Listed below are the formation energy, volume per atom and bulk modulus of 16 crystals that contain sodium. All values were calculated with PET-MAD-S 1.6 using UPET.

| crystal | structure | formation energy (eV/atom) | volume per atom (Å³) | bulk modulus (GPa) |
|---|---|---|---|---|
| Na5Li | P-3m1 | 0.020 | 35.3 | 9 |
| NaLi2Si | I4/mmm | -0.116 | 17.1 | 31 |
| NaScBi2Sb2 | Amm2 | -0.377 | 28.0 | 33 |
| Na3Sc3Ag6As4P2 | P321 | -0.638 | 19.3 | 62 |
| Na2Mg2SbAs | Pmma | -0.724 | 25.0 | 29 |
| Na4AuBiS4 | C2/m | -0.805 | 24.5 | 32 |
| Na3VSe4 | I-43m | -1.101 | 24.6 | 26 |
| Na3LiI4 | R-3m | -1.577 | 31.5 | 19 |
| KNaI2 | R-3m | -1.718 | 38.3 | 15 |
| NaBr | P6_3/mmc | -1.843 | 32.2 | 17 |
| NaLi2Sc3N3Cl3 | Cm | -1.845 | 14.8 | 69 |
| NaLaTeSe | R3m | -1.864 | 31.2 | 32 |
| NaCaLaI6 | P312 | -1.865 | 42.1 | 19 |
| NaLiCl2 | P4/mmm | -2.062 | 19.6 | 31 |
| Na4HF3 | Pm-3m | -2.299 | 12.3 | 42 |
| BaNaGaF6 | P312 | -3.419 | 16.1 | 52 |

Crystals with a larger volume per atom tend to have a lower bulk modulus. NaScBi2Sb2 does not follow this tendency. Compared with NaLi2Si, it has the larger volume per atom (28.0 Å³ against 17.1 Å³), but the higher bulk modulus (33 GPa against 31 GPa).

Among the crystals listed, the bulk modulus is highest for NaLi2Sc3N3Cl3 at 69 GPa and lowest for Na5Li at 9 GPa. For the 3 crystals that contain scandium, the bulk modulus averages 55 GPa. The remaining crystals average 27 GPa.